**Volume per atom and band gap of crystals that contain arsenic**

Calculated values of the volume per atom and band gap for 7 crystals that contain arsenic are summarized below. The calculations used PBE as implemented in VASP. It is known that PBE usually gives band gaps smaller than those measured.

```
crystal	volume per atom (Å³)	band gap (eV)
Na6AsN (P-6m2)	21.6	0.00
In2AsP (P-4m2)	28.0	0.00
AlCuSnAs2 (Pmmm)	23.7	0.00
GaIn3AsP3 (Imm2)	25.7	0.30
AlIn3AsP3 (Pm)	25.6	0.78
Al3Ga3As4P2 (Pmn2_1)	22.7	1.31
Al5GaAs6 (P31m)	23.6	1.34
```

Within this table, the volume per atom and the band gap show no clear relation. Averaged over the 3 crystals that contain gallium, the band gap is 0.98 eV. For the remaining crystals, the average is 0.20 eV.